**Data set: volume per atom, band gap, formation energy and density of crystals that contain nitrogen**

This table lists the volume per atom, band gap, formation energy and density of 10 crystals that contain nitrogen. We calculate all values with SG4 in VASP 6.6.1.

| crystal | volume per atom (Å³) | band gap (eV) | formation energy (eV/atom) | density (g/cm³) |
|---|---|---|---|---|
| SrZn2N2 (P-3m1) | 13.240 | 0.5 | −0.296 | 6.18 |
| Al6As5N (P31m) | 19.968 | 0.7 | −0.441 | 3.82 |
| Ga2In5N7 (R3m) | 14.283 | 0.0 | −0.037 | 6.74 |
| HfCdN2 (I4_1/amd) | 12.469 | 0.6 | −0.772 | 10.62 |
| MgGeN2 (I-42d) | 11.687 | 2.6 | −0.608 | 4.44 |
| ScTiN2 (R-3m) | 10.098 | 0.0 | −1.935 | 4.97 |
| Al2AsN (Cm) | 15.309 | 1.2 | −0.689 | 3.87 |
| In3AgSe2N2 (P-4m2) | 20.546 | 0.0 | −0.047 | 6.45 |
| Hf4CN2 (I4/mmm) | 13.249 | 0.0 | −1.408 | 13.50 |
| Al6AsN5 (P31m) | 11.856 | 2.7 | −1.066 | 3.58 |

The 3 crystals that contain aluminium have a mean band gap of 1.5 eV. The others average 0.5 eV. The density and the band gap tend to move in opposite directions: a higher density usually comes with a smaller band gap. The tendency does not hold for HfCdN2 and ScTiN2. Although HfCdN2 has a higher density (10.62 g/cm³, against 4.97 g/cm³ for ScTiN2), its band gap of 0.6 eV is larger than the 0.0 eV of ScTiN2.